**Ionisation energy, electron affinity and band gap of films with (010) faces that contain phosphorus**

Here we look at 12 films with (010) faces that contain phosphorus. Their ionisation energy, electron affinity and band gap were calculated with HSE06@PBE in GPAW 26.7.0 and are given in the table. All structures used here had first been relaxed with r2SCAN.

| crystal | crystal structure | film | ionisation energy (eV) | electron affinity (eV) | band gap (eV) |
|---|---|---|---|---|---|
| Ga6As5P(010) | Cm | 6.0 Å | 5.5 | 4.550 | 0.92 |
| CdP2(010) | Pna2_1 | 8.2 Å | 5.3 | 3.959 | 1.30 |
| Sr3P4(010) | Fdd2 | 12.9 Å | 3.6 | 2.018 | 1.58 |
| AlGa2InP4(010) | Cm | 3.9 Å | 6.2 | 3.458 | 2.76 |
| AlIn2As2P(010) | Imm2 | 12.5 Å | 5.3 | 3.610 | 1.67 |
| Ga3Sb2P(010) | Imm2 | 18.7 Å | 4.8 | 3.981 | 0.82 |
| Al2Ga2AsP3(010) | Cm | 3.9 Å | 6.2 | 3.429 | 2.76 |
| Al5SbAs3P(010) | Cm | 8.1 Å | 5.7 | 3.889 | 1.82 |
| Al2GaAsP2(010) | Imm2 | 9.8 Å | 5.8 | 4.261 | 1.58 |
| B4PN3(010) | Cm | 6.8 Å | 6.4 | 4.024 | 2.37 |
| Al4AsP3(010) | Cm | 7.9 Å | 6.1 | 4.000 | 2.09 |
| Na3PN2O6(010) | Imm2 | 10.5 Å | 6.5 | 2.298 | 4.22 |

Na3PN2O6(010) has the largest band gap here, 4.22 eV, while Ga3Sb2P(010) has the smallest band gap, 0.82 eV. The ionisation energy and the band gap mostly rise together here.

Ga6As5P(010) and Sr3P4(010) go against this. Although Ga6As5P(010) has the higher ionisation energy of the two, 5.5 eV against 3.6 eV, its band gap is smaller, 0.92 eV against 1.58 eV. Compare B4PN3(010) and Na3PN2O6(010). Their ionisation energies are close, at 6.4 eV and 6.5 eV, while the band gap is 2.37 eV for B4PN3(010) and 4.22 eV for Na3PN2O6(010).